For 9 crystals that contain tellurium, the effective electron mass and mean nearest-neighbour distance come from calculations with LAK in VASP. The table collects them. The mean atomic mass comes from the formula, not from the calculations.

| crystal | mean atomic mass (u) | electron mass (mₑ) | mean nearest-neighbour distance (Å) |
|---|---|---|---|
| Cd6Te3Se2S (P3m1) | 104 | 0.1 | 2.739 |
| Zn2TeSe (P3m1) | 84 | 0.1 | 2.546 |
| Bi4TeSO4 (Cmmm) | 106 | 0.2 | 2.558 |
| Mg2TeSe (R3m) | 64 | 0.2 | 2.647 |
| Mg2TeS (Cm) | 52 | 0.3 | 2.557 |
| Ba2MgTeO6 (Fm-3m) | 52 | 0.4 | 2.157 |
| Sr2MgTeO6 (Fm-3m) | 42 | 0.4 | 2.111 |
| Ga2TeSeS (Cc) | 76 | 0.4 | 2.414 |
| BaMgTe4 (P2_1/c) | 112 | 0.5 | 2.970 |

The mean nearest-neighbour distance and the mean atomic mass tend to rise together. A larger mean nearest-neighbour distance usually comes with a higher mean atomic mass. An exception to the trend: Mg2TeSe has a larger mean nearest-neighbour distance than Zn2TeSe (2.647 Å against 2.546 Å), but a lower mean atomic mass (64 u against 84 u). Mg2TeS and Ga2TeSeS form one more exception. The mean nearest-neighbour distance is larger for Mg2TeS (2.557 Å) than for Ga2TeSeS (2.414 Å). The mean atomic mass, however, is lower for Mg2TeS. It is 52 u, compared with 76 u for Ga2TeSeS. The mean nearest-neighbour distance of Zn2TeSe is 2.546 Å, close to the 2.557 Å of Mg2TeS. The mean atomic mass, however, is 84 u for Zn2TeSe and 52 u for Mg2TeS. Of all crystals in the table, BaMgTe4 has the largest mean nearest-neighbour distance and Sr2MgTeO6 the smallest.